We calculated the effective hole mass and band gap of 13 crystals that contain gallium with LDA, using GPAW, and collected the results in the table. The crystal structures were relaxed beforehand with another method, PBE.

| crystal | hole mass (mₑ) | band gap (eV) |
|---|---|---|
| Al4Ga2SbAs4P (C222) | 0.2 | 0.855 |
| ScGa5N6 (Cm) | 1.2 | 2.002 |
| Ga2HgTe4 (I-4) | 0.1 | 0.541 |
| AlGaO3 (R3c) | 1.5 | 3.566 |
| ScGa3In4N8 (Pm) | 0.3 | 0.478 |
| AlGa5P6 (P3m1) | 0.2 | 1.245 |
| Al5GaAs5P (Pm) | 0.3 | 1.228 |
| GaAlN2 (P3m1) | 0.7 | 2.772 |
| AlGa2InO6 (Cm) | 5.3 | 1.476 |
| Ga2TeS2 (P1) | 0.9 | 0.883 |
| GaInO3 (R3c) | 1.5 | 1.380 |
| Al4GaAsP4 (Cm) | 0.3 | 1.374 |
| SrYGaO4 (I4mm) | 1.5 | 3.673 |

Among these crystals, Ga2HgTe4 has the smallest effective hole mass (0.1 mₑ) and AlGa2InO6 the largest (5.3 mₑ). There is a clear tendency in the table. Crystals whose band gap is larger usually have an effective hole mass that is larger. One pair that goes against it is GaAlN2 (band gap 2.772 eV, effective hole mass 0.7 mₑ) and GaInO3 (band gap 1.380 eV, effective hole mass 1.5 mₑ). GaAlN2 has the larger band gap, yet its effective hole mass is smaller.